Using the unnamed code with PBEsol, the gap between filled and empty levels, change in volume per atom and distance to the site's neighbours were calculated for 9 point defects in crystals that contain tantalum. The table below shows what came out.

| crystal | crystal structure | defect | gap between filled and empty levels (eV) | change in volume (%) | mean distance to neighbours (Å) |
|---|---|---|---|---|---|
| MgTa2O6 | Pmn2_1 | P-doped, cell of 36 atoms | 0.3 | 1.872 | 2.454 |
| TaNO | P2_1/c | Hf-doped, cell of 24 atoms | 0.0 | 1.165 | 2.156 |
| TaNbP2 | Imm2 | 20% Ti | 0.0 | -0.330 | 2.495 |
| TaAlO4 | Pbcn | Nb-doped, cell of 48 atoms | 3.2 | 0.004 | 2.001 |
| Y2TaNbO8 | C2 | F-doped, cell of 24 atoms | 0.1 | 0.513 | 2.092 |
| TaP | I4_1md | Zr-doped, cell of 36 atoms | 0.0 | 0.760 | 2.562 |
| LiTa2AgO6 | R3 | Mo-doped, cell of 40 atoms | 0.0 | -0.451 | 1.952 |
| LiTaO3 | R3c | 12.5% Te | 0.0 | 0.564 | 2.039 |
| Ta2O5 | Cmmm | 20% H | 0.0 | -8.166 | 1.875 |

Of all the crystals in the table, P-doped MgTa2O6 has the largest change in volume per atom, at 1.872 %, and Ta2O5 with 20% H has the smallest change in volume per atom, at -8.166 %. As a rule, crystals with a larger distance to the site's neighbours also have a larger change in volume per atom, though the rule does not hold in every case.

TaNbP2 with 20% Ti does not follow this pattern. Its distance to the site's neighbours of 2.495 Å is larger than the 2.039 Å of LiTaO3 with 12.5% Te, yet its change in volume per atom, -0.330 %, is smaller than that of LiTaO3 with 12.5% Te (0.564 %). Let us look at one more case that does not follow the pattern. For Zr-doped TaP the distance to the site's neighbours is 2.562 Å and for P-doped MgTa2O6 it is 2.454 Å, so Zr-doped TaP has the larger distance to the site's neighbours. Even so, its change in volume per atom of 0.760 % is smaller than the value of 1.872 % for P-doped MgTa2O6.